## Table of outward shift of the neighbours, defect formation energy, maximum gap near the Fermi level and maximum shift of a host atom for sulfur vacancies in crystals that contain sulfur

VASP calculations with rev-vdW-DF2 gave the outward shift of the neighbours, defect formation energy, maximum gap near the Fermi level and maximum shift of a host atom of the 14 sulfur vacancies in crystals that contain sulfur tabulated below.

| crystal | crystal structure | defect | mean outward shift of neighbours (Å) | defect formation energy (eV) | max. gap near the Fermi level (eV) | max. shift of a host atom (Å) |
|---|---|---|---|---|---|---|
| WSeS | P-6m2 | S vacancy, cell of 23 atoms | -0.039 | 3.67 | 0.256 | 0.044 |
| PtSnS4 | P-3m1 | S vacancy (next to 3 Pt), cell of 23 atoms | 0.027 | 2.29 | 0.391 | 0.046 |
| W3MoSe5S3 | P3m1 | S vacancy (site 3 of 3), cell of 35 atoms | -0.022 | 3.67 | 0.312 | 0.051 |
| NbReW2S8 | Pmm2 | S vacancy (site 4 of 4), cell of 23 atoms | -0.045 | 3.45 | 0.472 | 0.055 |
| W2SeS3 | P3m1 | S vacancy (site 2 of 3), cell of 23 atoms | -0.053 | 3.46 | 0.597 | 0.062 |
| Mo4SeS7 | P3m1 | S vacancy (site 5 of 7), cell of 35 atoms | -0.006 | 3.22 | 0.270 | 0.074 |
| Ge2TeS | R3m | S vacancy, cell of 27 atoms | -0.002 | 2.45 | 0.424 | 0.087 |
| Mo4Se5S3 | P3m1 | S vacancy (site 3 of 3), cell of 35 atoms | 0.023 | 3.42 | 0.370 | 0.097 |
| Al2SeS | P-6m2 | S vacancy, cell of 31 atoms | -0.148 | 3.92 | 0.673 | 0.149 |
| Ga4SeS3 | P3m1 | S vacancy (site 1 of 3), −0.8% biaxial strain in the (0001) plane, cell of 31 atoms | -0.160 | 3.04 | 0.481 | 0.162 |
| Ge3SnS4 | Pm | S vacancy (site 2 of 4), cell of 31 atoms | -0.333 | 2.49 | 0.350 | 0.433 |
| ZrSnSeS3 | P3m1 | S vacancy (site 2 of 3), cell of 23 atoms | 0.018 | 1.64 | 0.460 | 0.706 |
| Ga2NiS4 | C2/m | S vacancy (4-fold site), cell of 27 atoms | -0.329 | 1.59 | 0.336 | 1.347 |
| ZnIn2S4 | P6_3mc | S vacancy (next to 3 In and 1 Zn), cell of 41 atoms | -0.046 | 1.80 | 0.348 | 1.401 |

The outward shift of the neighbours shows no clear dependence on the maximum gap near the Fermi level in these data.

All defects are neutral. Their energies are for atoms exchanged with the pure elements.